### Crystals that contain lithium, density and volume per atom

The numbers in this table are calculated, not measured: density and volume per atom for 10 crystals that contain lithium, from PBE runs in VASP. The mean atomic mass is not a calculated result. It follows directly from the formula.

```
crystal                    density (g/cm³)  volume per atom (Å³)  mean atomic mass (u)
LiTaO2 (P-3m1)                         9.3                   9.8                 54.97
Li2Rh (P1)                             4.4                  14.7                 38.93
LiTaS3 (cubic perovskite)              4.2                  22.4                 56.81
LiSi2 (P6_3/mmc)                       2.3                  15.0                 21.04
Li5Ti3 (Im-3m)                         2.2                  16.6                 22.29
LiAl4O (P3m1)                          2.2                  16.6                 21.81
LiC (Immm)                             1.3                  11.7                  9.48
Li3H2 (I4/mmm)                         0.8                   9.9                  4.57
Li2H (P4/mmm)                          0.7                  11.2                  4.96
LiH3 (P6_3/mmc)                        0.4                   9.2                  2.49
```

Of all crystals in the table, LiTaO2 has the highest density (9.3 g/cm³) and LiH3 the lowest density (0.4 g/cm³). Roughly speaking, mean atomic mass follows density: a higher density mostly goes with a higher mean atomic mass. Compare LiSi2 with Li5Ti3: density is 2.3 g/cm³ and 2.2 g/cm³, mean atomic mass is 21.04 u and 22.29 u. So LiSi2 has the higher density but the lower mean atomic mass. Why is Li5Ti3 less dense than LiSi2 when its atoms are heavier? They take up more space, 16.6 Å³ per atom against 15.0 Å³, and density is simply mean atomic mass divided by volume per atom. On average, the density is 0.6 g/cm³ for the 3 crystals that contain hydrogen and 3.7 g/cm³ for the others. Volumes from PBE usually come out slightly larger than measured, which makes the densities slightly too low.